Crystals of four elements: volume per atom and formation energy from calculation

We calculated the volume per atom and formation energy of 11 crystals of four elements using LDA as implemented in GPAW. The table below collects the values. The column of mean atomic masses derived from the formulas, not from the calculations.

| crystal | structure | volume per atom (Å³) | formation energy (eV/atom) | mean atomic mass (u) |
|---|---|---|---|---|
| TiAlBi2O6 | I4/m | 11.1 | −2.37 | 58.88 |
| ZrSnPb2O6 | P4mm | 13.5 | −2.26 | 72.03 |
| ZrSnPb2O6 | P4/mmm | 13.4 | −2.23 | 72.03 |
| SiSnCO6 | P2 | 12.5 | −1.88 | 28.31 |
| Ba2LaSbS6 | Fm-3m | 26.5 | −1.45 | 72.77 |
| Mg2PbAsBr3 | P4/mmm | 26.1 | −1.03 | 81.49 |
| Al4TeSe2S | P3m1 | 24.4 | −0.62 | 53.19 |
| In2Ag2Se3S | C2 | 25.4 | −0.39 | 89.29 |
| AlGa3In2As6 | Cm | 23.9 | −0.29 | 76.28 |
| ZnCu2GeTe4 | I-42m | 25.6 | −0.15 | 96.94 |
| Al2InBi2As | Cm | 29.4 | −0.06 | 110.28 |

No crystal in the table exceeded the formation energy of Al2InBi2As, which came to −0.06 eV/atom, and none fell below the −2.37 eV/atom of TiAlBi2O6. The mean atomic mass and the formation energy tended to go up together in this table.

A counterexample came from ZrSnPb2O6 (P4mm) and Al4TeSe2S: with 72.03 u the mean atomic mass of ZrSnPb2O6 (P4mm) was higher than the 53.19 u of Al4TeSe2S, but its formation energy of −2.26 eV/atom was lower than −0.62 eV/atom. The mean formation energy was −2.19 eV/atom for the 4 crystals that contain oxygen and −0.57 eV/atom for the remainder.